The table below lists the volume per atom and formation energy of 9 crystals that contain thulium, as calculated with PBE in VASP 6.6.1. Unlike the other columns, the mean atomic mass is determined by the formula alone and was not calculated.

```
crystal       structure  volume per atom (Å³)  mean atomic mass (u)  formation energy (eV/atom)
Tm2Ni3B6           Cmmm                 10.30                  52.6                      -0.594
TmGa2Ni3         P6/mmm                 14.80                  80.7                      -0.554
TmNiGe3            Cmmm                 17.92                  89.1                      -0.537
Tm3Ni6Sn5          Immm                 18.13                 103.7                      -0.499
Tm8Tl3Ni         P6_3mc                 26.40                 168.6                      -0.308
Tm3NiB4            Immm                 14.90                  76.1                      -0.228
Tm9Mn6In14Co      Fm-3m                 23.12                 117.2                      -0.143
Tm2Ga2Fe15C3       R-3m                 12.23                  61.4                      -0.139
TmZn8Fe4           Fmm2                 14.66                  70.4                      -0.085
```

At the upper end of the range of volumes per atom stands Tm8Tl3Ni with 26.40 Å³, and at the lower end Tm2Ni3B6 with 10.30 Å³. A larger volume per atom is usually accompanied by a higher mean atomic mass in this table. Not every pair follows the trend. Tm3NiB4, whose volume per atom is larger than that of TmGa2Ni3 (14.90 Å³ versus 14.80 Å³), has a mean atomic mass of 76.1 u, which is lower than the 80.7 u found for TmGa2Ni3.